# Surface energy, mean nearest-neighbour distance and band gap across films that contain selenium

Ran 17 films that contain selenium in VASP with PBEsol. The table lists the resulting surface energy, mean nearest-neighbour distance and band gap.

```
crystal            crystal structure    film  surface energy (J/m²)  mean nearest-neighbour distance (Å)  band gap (eV)
ScTlSe2(11-20)                  R-3m   7.8 Å                   0.53                                 2.71           1.27
CrAgTeSe(11-20)                  R3m   8.6 Å                   0.15                                 2.47           0.00
Gd2SeO2(11-20)                 P-3m1   7.7 Å                   1.04                                 2.34           1.55
Cu2GeSe3(010)                     Cc   5.9 Å                   0.37                                 2.38           0.00
NiCuTeSe(11-20)                  R3m   3.7 Å                   0.40                                 2.34           0.00
CrCuSe2(11-20)                   R3m   7.4 Å                   0.57                                 2.37           0.00
HgSe(110)                zinc blende  13.1 Å                   0.20                                 2.60           0.22
HfSe(11-20)                  WC type   7.0 Å                   1.67                                 2.63           0.00
TlAuSe2(100)                   I-4m2   5.5 Å                   0.20                                 2.60           0.00
InAgSe2(110)                   I-42d   6.4 Å                   0.33                                 2.55           1.25
ZnCd2Te2Se(11-20)               P3m1   8.8 Å                   0.28                                 2.60           1.40
AlInAg2Se4(100)                  I-4   9.0 Å                   0.61                                 2.43           0.64
Pb5TeSe2S2(11-20)               R-3m   8.6 Å                   0.34                                 2.81           1.07
AlCuSe2(110)                   I-42d   7.9 Å                   0.46                                 2.35           1.34
Mg3Se2S(10-10)                 P-3m1   9.8 Å                   1.11                                 2.50           0.58
SnPbSe2(11-20)                  R-3m   6.4 Å                   0.55                                 2.89           0.00
Ge4SnTe4Se(11-20)                R3m   6.3 Å                   0.45                                 2.66           0.40
```

No clear link between band gap and surface energy in this table.